Table of calculated density of states near the Fermi level and work function for films with (11-20) faces

For 7 films with (11-20) faces, the density of states near the Fermi level and work function were calculated with r2SCAN. The calculations were performed with the unnamed plane-wave code, and the results are collected in the table. All calculations were performed on structures previously relaxed with LDA.

| crystal | crystal structure | film | DOS within 0.2 eV of the Fermi level (states/eV per atom) | work function (eV) |
|---|---|---|---|---|
| NiCu3(11-20) | R-3m | 3.7 Å | 0.76 | 4.45 |
| WMoN2(11-20) | P3m1 | 4.3 Å | 0.42 | 3.48 |
| HfTiTaN3(11-20) | P3m1 | 4.6 Å | 0.53 | 3.65 |
| TaNbC2(11-20) | P-6m2 | 11.0 Å | 0.28 | 3.87 |
| Co2Pt3Ir(11-20) | – | 8 Å, Ir at the surface | 0.91 | 5.11 |
| CaMn2AsP(11-20) | P3m1 | 3.7 Å | 0.56 | 3.51 |
| CoPt(11-20) | R-3m | 9.3 Å | 0.97 | 4.66 |

- The work function is largest for Co2Pt3Ir(11-20) (5.11 eV) and smallest for WMoN2(11-20) (3.48 eV).
- Where the density of states near the Fermi level is higher, the work function is mostly larger too.
- An exception to this trend is CaMn2AsP(11-20): its density of states near the Fermi level is higher than that of TaNbC2(11-20) (0.56 states/eV per atom vs 0.28 states/eV per atom), yet its work function is smaller (3.51 eV vs 3.87 eV).